Density, minimum direct gap and volume per atom across crystals that contain tantalum

Below you'll find 11 crystals that contain tantalum with their density, minimum direct gap and volume per atom. These are calculated values. The method was PBEsol, run in Quantum ESPRESSO. The mean atomic mass is simply taken from the composition.

```
crystal            density (g/cm³)  mean atomic mass (u)  minimum direct gap (eV)  volume per atom (Å³)
LiTaO2 (P6_3/mmc)             9.71                    55                      1.9                 9.401
TaNbN2 (Imm2)                11.78                    75                      0.6                10.640
TaAlO4 (I-4m2)                6.56                    45                      2.6                11.473
Na2TaNbO6 (Pmm2)              5.63                    42                      2.2                12.263
KLiTa2O6 (Cmmm)               6.80                    50                      2.4                12.301
ScTaO4 (I-4m2)                6.17                    48                      3.0                12.996
Y3TaO7 (C222_1)               6.46                    51                      3.8                13.088
LaTaO4 (Cmc2_1)               7.87                    64                      3.4                13.493
TaSbO5 (Amm2)                 6.57                    55                      1.9                13.823
TaGaPb2N4 (P4mm)             10.23                    90                      0.8                14.626
CsLiTa2O6 (Pmm2)              5.58                    60                      3.5                17.804
```

- Minimum direct gap and density mostly move in opposite directions. Where the minimum direct gap is larger, the density is usually lower.
- LaTaO4 and Na2TaNbO6 go against this. LaTaO4 has the larger minimum direct gap, 3.4 eV against 2.2 eV. Yet its density is higher, 7.87 g/cm³ against 5.63 g/cm³.
- Y3TaO7 comes out with the largest minimum direct gap, 3.8 eV. At the other end is TaNbN2, with 0.6 eV.